This table lists the volume per atom and entropy at 298 K of 11 crystals of space group R-3m. All values were calculated with PET-OMAD-S in UPET 0.3.1.

```
crystal    volume per atom (Å³)  entropy at 298 K (J/(K·mol of atoms))
CdPbSe2                  25.184                                  48.11
TiNb2B6                   8.865                                  11.86
Al2AsP                   16.953                                  30.09
ZrTi2B6                   9.032                                  10.65
TiTa2B6                   8.801                                  13.37
TiV2B6                    7.884                                  10.21
AgSbTe2                  26.977                                  49.45
Ba2PCl                   34.190                                  43.69
Sc2AlInN4                10.791                                  16.97
CdCN2                    13.053                                  21.86
CsLaS2                   31.428                                  41.83
```

The highest entropy at 298 K belongs to AgSbTe2 (49.45 J/(K·mol of atoms)). The lowest entropy at 298 K belongs to TiV2B6 (10.21 J/(K·mol of atoms)). In most cases a larger volume per atom goes with a higher entropy at 298 K. Compare ZrTi2B6 with TiTa2B6. The volume per atom is 9.032 Å³ for ZrTi2B6 and 8.801 Å³ for TiTa2B6. By the tendency, you would expect the opposite of what we find: the entropy at 298 K of ZrTi2B6 is lower, 10.65 J/(K·mol of atoms) against 13.37 J/(K·mol of atoms). In the series TiV2B6 10.21 J/(K·mol of atoms), TiNb2B6 11.86 J/(K·mol of atoms), TiTa2B6 13.37 J/(K·mol of atoms), one element moves down its group. The entropy at 298 K goes up every time.